**Calculated electron affinity and mean nearest-neighbour distance of films that contain aluminium**

For 9 films that contain aluminium, we calculated the electron affinity and mean nearest-neighbour distance with PBE as implemented in VASP.

| crystal | crystal structure | film | electron affinity (eV) | mean nearest-neighbour distance (Å) |
|---|---|---|---|---|
| Al2Ga3P5(11-20) | R3m | 7.8 Å | 4.19 | 2.353 |
| Al2In3As4P(11-20) | R3m | 8.4 Å | 3.96 | 2.531 |
| Al4SbAs3(11-20) | R3m | 6.2 Å | 4.98 | 2.495 |
| AlIn2AsP2(11-20) | P3m1 | 4.2 Å | 3.57 | 2.438 |
| Al5AsP4(11-20) | R3m | 5.9 Å | 5.11 | 2.364 |
| AlP(110) | zinc blende | 13.5 Å | 4.62 | 2.361 |
| AlGa2As2P(010) | Imm2 | 6.0 Å | 4.92 | 2.422 |
| Al4C3(11-20) | R-3m | 5.0 Å | 4.37 | 1.959 |
| Al6SbAs4P(010) | Cm | 6.1 Å | 5.03 | 2.453 |

No consistent trend connects the electron affinity with the mean nearest-neighbour distance in this table. Of all crystals listed, Al2In3As4P(11-20) has the largest mean nearest-neighbour distance (2.531 Å), while Al4C3(11-20) has the smallest mean nearest-neighbour distance (1.959 Å).